### Table of density, lattice parameter a and density of states near the Fermi level for crystals of space group P3m1 that contain nitrogen

For 10 crystals of space group P3m1 that contain nitrogen, the density, lattice parameter a and density of states near the Fermi level were calculated with r2SCAN, using VASP, and are given in the following table. No calculation enters the mean atomic mass, which is given by the formula of each crystal.

```
crystal,density (g/cm³),a (Å),DOS within 0.2 eV of the Fermi level (states/eV per atom),mean atomic mass (u)
TaWN2,13.09,3.05,0.733,98.20
HfWN2,12.34,3.16,0.231,97.59
Ta2VWN4,13.42,2.86,0.244,81.59
ZrHfRuN3,10.37,3.26,0.347,68.80
Ga4As3N,5.42,3.82,0.060,64.71
VInAsN,5.78,3.15,0.451,63.67
TaNbVN3,10.01,3.05,0.579,61.14
Al3Sb2N,4.16,3.96,0.155,56.41
NbMoN2,8.64,2.89,0.312,54.22
Ga4PN3,5.46,3.34,0.050,43.99
```

With respect to the lattice parameter a, the extremes are Al3Sb2N at 3.96 Å and Ta2VWN4 at 2.86 Å. The lattice parameter a and the density tend to move in opposite directions across the table.

An exception is HfWN2 compared with NbMoN2. Although HfWN2 has the larger lattice parameter a, 3.16 Å against 2.89 Å, its density of 12.34 g/cm³ is higher than the 8.64 g/cm³ of NbMoN2. Another case of this kind concerns ZrHfRuN3 and VInAsN. Although the lattice parameter a of ZrHfRuN3 (3.26 Å) is larger than that of VInAsN (3.15 Å), the density of ZrHfRuN3, 10.37 g/cm³, is higher than the 5.78 g/cm³ found for VInAsN. For HfWN2 and VInAsN, nearly equal values of lattice parameter a (3.16 Å, 3.15 Å) are accompanied by clearly different values of density (12.34 g/cm³, 5.78 g/cm³). A mean lattice parameter a of 2.99 Å is found for the 3 crystals that contain tantalum, and one of 3.37 Å for the rest.